# Results for crystals that contain bismuth: minimum optical phonon frequency, volume per atom and minimum direct gap

This table holds minimum optical phonon frequency, volume per atom and minimum direct gap of 16 crystals that contain bismuth, all worked out by calculation in SIESTA with LDA.

| crystal | structure | min. optical phonon at Γ (cm⁻¹) | volume per atom (Å³) | minimum direct gap (eV) |
|---|---|---|---|---|
| BaBiClO2 | Cmcm | 77 | 20.8 | 3.3 |
| Ba2TaBiO6 | I4/m | −30 | 15.3 | 2.7 |
| Bi2O3 | Fd-3m | 45 | 16.9 | 2.3 |
| Ca2BiI | P3m1 | 51 | 37.3 | 1.7 |
| BiSbS2I2 | Pmn2_1 | 33 | 28.0 | 1.4 |
| GaCu2BiO4 | P-3m1 | 23 | 13.4 | 1.4 |
| NaBiPI | R3m | 60 | 28.0 | 1.3 |
| LiBiO3 | R-3 | 92 | 12.1 | 1.0 |
| LiScBi2O7 | C2 | 43 | 13.2 | 0.7 |
| KMgBi | P4/nmm | 56 | 31.5 | 0.5 |
| BiAsTeSe2 | R3m | 58 | 26.4 | 0.3 |
| Pb2Bi2Se5 | P-3m1 | 32 | 27.7 | 0.2 |
| TlBiTe2 | R-3m | 54 | 33.2 | 0.2 |
| Ge2Bi2Se5 | P-3m1 | 33 | 25.1 | 0.2 |
| CsNa2Bi | Heusler | 57 | 31.7 | 0.2 |
| Na6BiSb | P-6m2 | 40 | 28.1 | 0.1 |

At the top of the range in minimum optical phonon frequency stands LiBiO3, with 92 cm⁻¹. At the bottom stands Ba2TaBiO6, with −30 cm⁻¹. The minimum optical phonon frequency and the volume per atom appear unrelated across this table. A negative frequency here stands for an imaginary mode. Its presence means the structure is unstable as given.